Notes on work function, maximum atomic spin moment and density of states near the Fermi level of films that contain cobalt

For 15 films that contain cobalt I calculated the work function, maximum atomic spin moment and density of states near the Fermi level with LDA, using Quantum ESPRESSO 7.5. The results are in the table. The structures were relaxed beforehand with PBEsol, not with the method used here.

| crystal | crystal structure | film | work function (eV) | max. spin moment of an atom (μB) | DOS within 0.2 eV of the Fermi level (states/eV per atom) |
|---|---|---|---|---|---|
| Co2Ni(0001) | CdI2 type | 6.0 Å | 5.5 | 1.7 | 1.356 |
| AlCo2Pt(100) | I4/mmm | 9.1 Å | 5.0 | 1.4 | 1.236 |
| Co2Cu3(0001) | – | 10 Å, Co at the surface | 5.5 | 1.8 | 0.959 |
| AlCo(11-20) | R-3m | 9.4 Å | 4.4 | 1.0 | 1.053 |
| CoNiCu(0001) | – | 12 Å, Cu at the surface | 5.3 | 1.6 | 1.039 |
| Ti2Co(101) | I4/mmm | 11.3 Å | 3.4 | 0.0 | 1.063 |
| FeCoNi(0001) | – | 12 Å, Fe at the surface | 5.5 | 2.3 | 1.425 |
| CdCoIrSi(110) | P4mm | 8.0 Å | 5.0 | 0.6 | 0.830 |
| FeCo(110) | CsCl type | 9.9 Å | 5.2 | 2.8 | 0.710 |
| CoNi2(0001) | CdI2 type | 6.0 Å | 5.2 | 1.8 | 1.490 |
| AlCo2Ni(100) | I4/mmm | 7.0 Å | 4.9 | 1.4 | 1.345 |
| Co2Ru(100) | C2/m | 9.0 Å | 4.9 | 1.7 | 1.320 |
| Co3Ir2(0001) | – | 10 Å, Ir at the surface | 5.7 | 1.7 | 1.127 |
| CaCo2As2(101) | – | 7 Å, As at the surface | 4.7 | 0.0 | 0.579 |
| CoNiPt(0001) | – | 12 Å, Pt at the surface | 5.6 | 1.8 | 1.143 |

On the whole, the maximum atomic spin moment is larger where the work function is larger. Co3Ir2(0001) and FeCo(110) go against this. Co3Ir2(0001) has the larger work function of the two, 5.7 eV compared with 5.2 eV, but its maximum atomic spin moment, 1.7 μB, is smaller than the 2.8 μB of FeCo(110).